What follows is a table of elastic constant C33 and maximum zone-centre phonon frequency without LO shift for 14 crystals that contain nitrogen, computed with SevenNet-l3i5+D3(BJ) in SevenNet.

| crystal | structure | C33 (GPa) | max. phonon at Γ, no LO shift (cm⁻¹) |
|---|---|---|---|
| RbN3 | P4/mmm | 70 | 2198.34 |
| Sc4InN5 | R-3m | 364 | 689.02 |
| RbGaH8N4 | P4/n | 26 | 3477.93 |
| Ge5SnN8 | R-3m | 410 | 763.45 |
| Sc4GaN5 | R-3m | 404 | 710.92 |
| Sn3N4 | P6_3/m | 231 | 729.70 |
| InBPN | R3m | 252 | 1008.88 |
| Sr2NF | R-3m | 86 | 395.50 |
| HfGe5N8 | I-4 | 189 | 856.18 |
| HfGe5N8 | R-3m | 347 | 792.85 |
| CsN3 | P4/mmm | 62 | 2201.43 |
| RbN3 | R-3m | 44 | 2186.57 |
| KN3 | R-3m | 56 | 2183.21 |
| Sc4AlN5 | R-3m | 432 | 764.04 |

The elastic constant C33 and the maximum zone-centre phonon frequency without LO shift mostly move in opposite directions here, with a higher elastic constant C33 usually meaning a lower maximum zone-centre phonon frequency without LO shift. The tendency does not hold for Sc4AlN5 and Sr2NF. Although Sc4AlN5 has a higher elastic constant C33 (432 GPa against 86 GPa), its maximum zone-centre phonon frequency without LO shift (764.04 cm⁻¹) is higher than that of Sr2NF (395.50 cm⁻¹).